## Worked example: ionisation energy and surface energy of films that contain lithium

Here 17 films that contain lithium are compared by their ionisation energy and surface energy, each value calculated with PBEsol as implemented in VASP.

| crystal | crystal structure | film | ionisation energy (eV) | surface energy (J/m²) |
|---|---|---|---|---|
| Li4WO4(101) | I4/m | 8.7 Å | 2.18 | 0.422 |
| Li2VAlO4(100) | Pmmn | 10.1 Å | 2.50 | 0.711 |
| CaLi4MgSi2(11-20) | R3m | 4.5 Å | 3.07 | 0.710 |
| RbLiSe(100) | P4/nmm | 16.0 Å | 3.98 | 0.377 |
| LiCoSeO(11-20) | R3m | 4.7 Å | 4.35 | 0.966 |
| Li2SnN2(11-20) | P-3m1 | 9.8 Å | 4.39 | 1.540 |
| NaLiSb2Se4(010) | Cm | 11.5 Å | 4.82 | 0.178 |
| Li5AlO4(010) | Pmmn | 6.4 Å | 4.87 | 1.037 |
| LiScO2(001) | P4_12_12 | 4.9 Å | 4.92 | 1.265 |
| Li2HCl(11-20) | R-3m | 8.3 Å | 5.23 | 0.353 |
| LiInTe2(11-20) | P3m1 | 9.0 Å | 5.54 | 0.231 |
| LiI(110) | rock salt | 8.4 Å | 5.85 | 0.214 |
| LiGaO2(001) | P4_12_12 | 4.8 Å | 6.13 | 1.441 |
| LiInSe2(010) | Pna2_1 | 4.2 Å | 6.19 | 0.381 |
| LiGaS2(10-10) | P-3m1 | 12.2 Å | 6.26 | 0.501 |
| Li2NbBiO6(11-20) | R-3 | 10.4 Å | 7.18 | 1.018 |
| LiTaO3(100) | Cmcm | 9.9 Å | 7.67 | 0.205 |

Plotted against each other, ionisation energy and surface energy would show no clear trend in this table. Of all entries, LiTaO3(100) shows the highest ionisation energy (7.67 eV), while Li4WO4(101) shows the lowest (2.18 eV).